**Calculated shear modulus and maximum zone-centre phonon frequency without LO shift of crystals that contain sulfur**

For 19 crystals that contain sulfur, the shear modulus and maximum zone-centre phonon frequency without LO shift were calculated with SevenNet-0+D3(BJ) using SevenNet and are given below.

```
crystal     structure  shear modulus (GPa)  max. phonon at Γ, no LO shift (cm⁻¹)
WMo3Se2S6        Imm2                   27                                   429
Si4SN4O            Cm                   75                                  1006
Zr3HfS8         I-42m                   15                                   335
Ga2In2SeS3         Cm                   14                                   314
Mg5SeS4          Imm2                   20                                   352
Ga2In2Se3S       P3m1                   13                                   265
HfPtS4           P2/m                   16                                   340
Ga7InSe7S        P3m1                   16                                   297
Zn5Hg2Te6S        R3m                   11                                   271
Al4TeSe2S        P3m1                   15                                   472
In3Se2S            Cm                   13                                   268
GaInS2         P6_3mc                   14                                   318
Ga3InSe2S2         Pm                   13                                   302
GaTlSeS          P3m1                   12                                   251
SbAsTe2S          R3m                    6                                   201
Hf3Se2S4        P-3m1                   25                                   331
GeSn3Se7S          Pm                   10                                   264
Hf3SeS5            Cm                   25                                   333
ZrHf2TiS8        P2/m                   25                                   338
```

- The shear modulus spans from 6 GPa for SbAsTe2S to 75 GPa for Si4SN4O.
- In most cases, the shear modulus is higher where the maximum zone-centre phonon frequency without LO shift is higher.
- Al4TeSe2S departs from this trend: its maximum zone-centre phonon frequency without LO shift of 472 cm⁻¹ exceeds the 331 cm⁻¹ of Hf3Se2S4, yet its shear modulus of 15 GPa is lower than the 25 GPa of Hf3Se2S4.
- Likewise, HfPtS4 combines a higher maximum zone-centre phonon frequency without LO shift than Hf3SeS5 (340 cm⁻¹ vs. 333 cm⁻¹) with a lower shear modulus (16 GPa vs. 25 GPa).